The workflow computed band gaps for 12 crystals that contain potassium. It used HSE06 as the method and the unnamed code as the program. The results are collected in the following table. The calculations start from structures that had already been relaxed with PBEsol. The mean atomic mass is fixed by the composition. The calculations play no part in it.

```json
[
  {"crystal": "KLaHfO4 (P4/nmm)", "band gap (eV)": 5.1, "mean atomic mass (u)": 60.1},
  {"crystal": "KNaTa2O6 (P4/mmm)", "band gap (eV)": 3.7, "mean atomic mass (u)": 52.0},
  {"crystal": "KLaScTaO6 (P4mm)", "band gap (eV)": 3.4, "mean atomic mass (u)": 50.0},
  {"crystal": "KNbO3 (P4mm)", "band gap (eV)": 2.9, "mean atomic mass (u)": 36.0},
  {"crystal": "KNaAlGaTe4 (I222)", "band gap (eV)": 1.5, "mean atomic mass (u)": 83.6},
  {"crystal": "KTlTe (Pnma)", "band gap (eV)": 1.3, "mean atomic mass (u)": 123.7},
  {"crystal": "KLaHf2S6 (P4/mmm)", "band gap (eV)": 1.1, "mean atomic mass (u)": 72.7},
  {"crystal": "K4MoPbCl12 (R-3m)", "band gap (eV)": 0.0, "mean atomic mass (u)": 49.2},
  {"crystal": "KCuH3 (I4/mcm)", "band gap (eV)": 0.0, "mean atomic mass (u)": 21.1},
  {"crystal": "KLaMoO4 (P4/nmm)", "band gap (eV)": 0.0, "mean atomic mass (u)": 48.3},
  {"crystal": "KNaTa2S6 (P4/mmm)", "band gap (eV)": 0.0, "mean atomic mass (u)": 61.6},
  {"crystal": "KNaTa2Se6 (P4/mmm)", "band gap (eV)": 0.0, "mean atomic mass (u)": 89.8}
]
```

Knowing the mean atomic mass of a crystal in this table says little about its band gap. The mean atomic mass is almost equal for KLaScTaO6 (50.0 u) and K4MoPbCl12 (49.2 u). The band gap, however, is 3.4 eV for the first and 0.0 eV for the second.